### Band gap, ionisation energy and electron affinity for a set of films with (110) faces

The table lists band gap, ionisation energy and electron affinity for 16 films with (110) faces, calculated with HSEsol in VASP. Structures were relaxed beforehand with PBEsol.

| crystal | crystal structure | film | band gap (eV) | ionisation energy (eV) | electron affinity (eV) |
|---|---|---|---|---|---|
| CaCl2(110) | fluorite | 11.7 Å | 5.74 | 7.102 | 1.36 |
| NaCl(110) | rock salt | 21.8 Å | 5.69 | 7.265 | 1.57 |
| SrTe(110) | rock salt | 7.0 Å | 1.66 | 4.269 | 2.61 |
| Pb2SeS(110) | P4/mmm | 6.0 Å | 1.81 | 4.758 | 2.95 |
| PbS(110) | rock salt | 12.5 Å | 1.53 | 4.954 | 3.42 |
| In3As2P(110) | C222_1 | 5.7 Å | 1.68 | 5.122 | 3.44 |
| ZnSe(110) | zinc blende | 10.0 Å | 2.83 | 6.359 | 3.53 |
| PbSe(110) | rock salt | 8.6 Å | 1.59 | 5.120 | 3.53 |
| InCuSe2(110) | I-42d | 4.1 Å | 2.12 | 5.936 | 3.81 |
| GaAs(110) | zinc blende | 12.1 Å | 1.49 | 5.383 | 3.90 |
| MgSiAs2(110) | I-42d | 4.2 Å | 1.71 | 5.807 | 4.10 |
| SiS2(110) | I-42d | 7.8 Å | 3.32 | 7.477 | 4.16 |
| Ga2BiAs(110) | – | 9 Å, As at the surface | 0.44 | 4.850 | 4.41 |
| InP(110) | zinc blende | 6.2 Å | 1.10 | 5.641 | 4.54 |
| Hg2TeSe(110) | Pmc2_1 | 11.6 Å | 0.92 | 5.579 | 4.66 |
| In2AsN(110) | – | 9 Å, N at the surface | 0.18 | 5.311 | 5.13 |

A larger band gap generally goes with a smaller electron affinity here, though not in every case. The tendency fails for SiS2(110) compared with PbS(110). Its band gap is larger (3.32 eV against 1.53 eV), but its electron affinity is larger (4.16 eV against 3.42 eV).

Compared with SrTe(110), ZnSe(110) too combines a larger band gap (2.83 eV against 1.66 eV) with a larger electron affinity (3.53 eV against 2.61 eV). The band gap ranges from 0.18 eV for In2AsN(110) to 5.74 eV for CaCl2(110). Mean band gap: 1.10 eV for the 5 crystals that contain arsenic, 2.57 eV for the remaining ones.